This table holds 14 crystals of three elements. Its columns give the transverse speed of sound and bulk modulus. All values came from PET-OMat-S calculations in UPET.

```
crystal           structure  transverse speed of sound (km/s)  bulk modulus (GPa)
ZnTl2Br4               P2_1                               0.8                 7.7
Mn4SbAs3              P-6m2                               2.3                50.5
LaCu3Sn2             P6/mmm                               1.8                75.4
LaGa5Ir              P4/mmm                               2.5                79.8
CsBiO3     cubic perovskite                               2.8                81.9
Sc2AlRu              P4/mmm                               3.2               105.0
Co2PdSi6              P-3m1                               3.0               140.5
Hf3VCo4               Im-3m                               2.3               148.0
Mn3Ru3Ge2              Amm2                               2.5               148.7
Al6AsN5                P31m                               5.1               154.7
NbVC2                   P-6                               3.9               234.1
Zr4HfN5                R-3m                               3.9               238.7
Hf3Ta5N8               Pmm2                               3.4               318.5
TaW2N3                P-6m2                               3.1               341.6
```

The transverse speed of sound ranged from 0.8 km/s for ZnTl2Br4 to 5.1 km/s for Al6AsN5. We saw a tendency in the table. Where the transverse speed of sound was higher, the bulk modulus was mostly higher too. The tendency failed for Al6AsN5 and TaW2N3. Al6AsN5 had a higher transverse speed of sound (5.1 km/s against 3.1 km/s). But its bulk modulus of 154.7 GPa was lower than the 341.6 GPa of TaW2N3. Among the crystals that contain nitrogen, 4 in all, the transverse speed of sound averaged 3.9 km/s. The remaining crystals averaged 2.5 km/s.